Elastic constant C33, maximum zone-centre phonon frequency without LO shift and bulk modulus of crystals of space group P-6

Using SevenNet-l3i5 in SevenNet, we computed the elastic constant C33, maximum zone-centre phonon frequency without LO shift and bulk modulus of 9 crystals of space group P-6. The table summarizes what came out.

| crystal | C33 (GPa) | max. phonon at Γ, no LO shift (cm⁻¹) | bulk modulus (GPa) |
|---|---|---|---|
| Ba2CuSe3 | 47 | 231.2 | 26.5 |
| Hf3Co3SiGe2 | 233 | 355.5 | 165.5 |
| Ni2Pd2SiGe | 206 | 368.9 | 174.4 |
| Hf3Co3Si2Ge | 251 | 361.0 | 176.9 |
| ZrTiO2 | 381 | 599.8 | 200.1 |
| HfCrN2 | 424 | 605.2 | 207.4 |
| NbAlN2 | 461 | 632.8 | 219.8 |
| TiNbN2 | 542 | 623.4 | 226.4 |
| ZrTaN2 | 525 | 614.6 | 271.0 |

The highest maximum zone-centre phonon frequency without LO shift in the table belongs to NbAlN2, and the lowest maximum zone-centre phonon frequency without LO shift belongs to Ba2CuSe3. Sorting by maximum zone-centre phonon frequency without LO shift and by bulk modulus gives broadly similar orders, since crystals with a higher maximum zone-centre phonon frequency without LO shift tend to have a higher bulk modulus. NbAlN2 and ZrTaN2 go against this tendency. The maximum zone-centre phonon frequency without LO shift of NbAlN2 (632.8 cm⁻¹) is higher than that of ZrTaN2 (614.6 cm⁻¹), yet its bulk modulus (219.8 GPa) is lower than the bulk modulus of ZrTaN2 (271.0 GPa). For the 4 crystals that contain nitrogen, the mean maximum zone-centre phonon frequency without LO shift comes to 619.0 cm⁻¹. For all others it comes to 383.3 cm⁻¹.